For 9 films with (0001) faces, the work function, mean nearest-neighbour distance and density of states near the Fermi level were calculated with LDA using SIESTA, and the results are given in the following table.

| crystal | crystal structure | film | work function (eV) | mean nearest-neighbour distance (Å) | DOS within 0.2 eV of the Fermi level (states/eV per atom) |
|---|---|---|---|---|---|
| Mg(0001) | R-3m | 13.1 Å | 3.4 | 3.1239 | 0.4 |
| CoNi2(0001) | CdI2 type | 18.0 Å | 5.0 | 2.3986 | 1.2 |
| Tl3Cd2(0001) | – | 14 Å, Cd at the surface | 3.9 | 3.1724 | 0.5 |
| Co(0001) | – | 10 Å, Co at the surface | 5.0 | 2.3679 | 1.0 |
| Ti3Sn(0001) | – | 7 Å, Sn at the surface | 4.1 | 2.8090 | 2.0 |
| In2Tl3(0001) | – | 14 Å, In at the surface | 3.9 | 3.2369 | 0.4 |
| Rh(0001) | hcp | 15.2 Å | 5.5 | 2.6306 | 1.7 |
| In3Ni2(0001) | P-3m1 | 15.8 Å | 4.3 | 2.5955 | 0.3 |
| Cu(0001) | hcp | 8.3 Å | 5.2 | 2.4765 | 0.3 |

The work function and the mean nearest-neighbour distance generally moved in opposite directions: a larger work function mostly went with a smaller mean nearest-neighbour distance. One exception was Rh(0001), whose work function of 5.5 eV was larger than the 5.0 eV of CoNi2(0001), while its mean nearest-neighbour distance, 2.6306 Å, was larger than that of CoNi2(0001), 2.3986 Å. Of the crystals in the table, In2Tl3(0001) had the largest mean nearest-neighbour distance, at 3.2369 Å, and Co(0001) the smallest, at 2.3679 Å.